The table lists the calculated band gap, volume per atom, density and formation energy of 15 crystals of space group R3m that contain phosphorus, obtained with PBE in the unnamed plane-wave code.

<table>
<tr><th>crystal</th><th>band gap (eV)</th><th>volume per atom (Å³)</th><th>density (g/cm³)</th><th>formation energy (eV/atom)</th></tr>
<tr><td>Ga7Sb6P</td><td>0.0</td><td>28.649</td><td>5.173</td><td>-0.1658</td></tr>
<tr><td>InTlP2</td><td>0.0</td><td>27.486</td><td>5.757</td><td>-0.0179</td></tr>
<tr><td>Ga3InSb2P2</td><td>0.0</td><td>26.718</td><td>4.890</td><td>-0.2081</td></tr>
<tr><td>Ga2In2SbP3</td><td>0.0</td><td>25.909</td><td>4.677</td><td>-0.2259</td></tr>
<tr><td>Al4In4SbAs3P4</td><td>0.7</td><td>25.705</td><td>4.189</td><td>-0.3385</td></tr>
<tr><td>Al3Ga2Sb2P3</td><td>0.0</td><td>24.313</td><td>3.803</td><td>-0.3156</td></tr>
<tr><td>CdRuSbP</td><td>0.0</td><td>23.513</td><td>6.466</td><td>0.0784</td></tr>
<tr><td>Ga7As6P</td><td>0.3</td><td>23.281</td><td>4.934</td><td>-0.3568</td></tr>
<tr><td>HgRuBiP</td><td>0.0</td><td>22.285</td><td>10.090</td><td>0.0832</td></tr>
<tr><td>CdRuBiP</td><td>0.0</td><td>22.081</td><td>8.525</td><td>0.0386</td></tr>
<tr><td>CdRuAsP</td><td>0.0</td><td>21.992</td><td>6.029</td><td>0.0635</td></tr>
<tr><td>ZnRuBiP</td><td>0.0</td><td>20.125</td><td>8.383</td><td>0.0667</td></tr>
<tr><td>Al5P3N2</td><td>0.0</td><td>16.461</td><td>2.581</td><td>-0.6098</td></tr>
<tr><td>Ti2InNi2P</td><td>0.2</td><td>15.739</td><td>6.311</td><td>-0.5378</td></tr>
<tr><td>Ti2AlNi2P</td><td>0.4</td><td>14.721</td><td>5.096</td><td>-0.6863</td></tr>
</table>

Ti2AlNi2P has the lowest formation energy (-0.6863 eV/atom), and HgRuBiP the highest (0.0832 eV/atom). Density and formation energy tend to rise together, a higher density mostly going with a higher formation energy. Although the density of Ti2InNi2P is higher than that of Ga3InSb2P2 (6.311 g/cm³ against 4.890 g/cm³), its formation energy is lower (-0.5378 eV/atom against -0.2081 eV/atom).